# Table of computed elastic constant C12, formation energy, Poisson's ratio and elastic constant C13 for crystals of three elements

For 9 crystals of three elements, the elastic constant C12, formation energy, Poisson's ratio and elastic constant C13 given here were obtained from calculations with SevenNet-l3i5, performed in SevenNet.

```
crystal            C12 (GPa)  formation energy (eV/atom)  Poisson's ratio  C13 (GPa)
Mg4AsI5 (P-62m)         25.3                      -0.921           0.3715       13.8
Na2BeO2 (I4/mmm)        17.1                      -1.798           0.2941       24.1
Zr2CuPt (P4/mmm)       120.2                      -0.543           0.4031      122.8
YGaO3 (P6_3cm)         100.0                      -2.715           0.3064      132.4
Ta2CuPt (P4/mmm)       190.7                      -0.195           0.4114      162.6
Al2Ni9Ge (P4/mmm)      165.9                      -0.405           0.3305      164.8
AlCuRu2 (I-4m2)        203.5                      -0.139           0.4232      186.3
Zr4NbN5 (R-3m)         173.1                      -1.556           0.3038      191.6
ZrMoN2 (P-6m2)         215.6                      -0.969           0.3581      279.2
```

The highest elastic constant C12 in the table belongs to ZrMoN2, with 215.6 GPa. The lowest elastic constant C12 is that of Na2BeO2, with 17.1 GPa. The table shows a tendency for the elastic constant C13 to increase along with the elastic constant C12, such that crystals with a higher elastic constant C12 mostly have a higher elastic constant C13. Mg4AsI5 and Na2BeO2 do not follow the tendency. The elastic constant C12 is 25.3 GPa for Mg4AsI5 and 17.1 GPa for Na2BeO2, so higher for Mg4AsI5, while the elastic constant C13 of Mg4AsI5 (13.8 GPa) is lower than that of Na2BeO2 (24.1 GPa).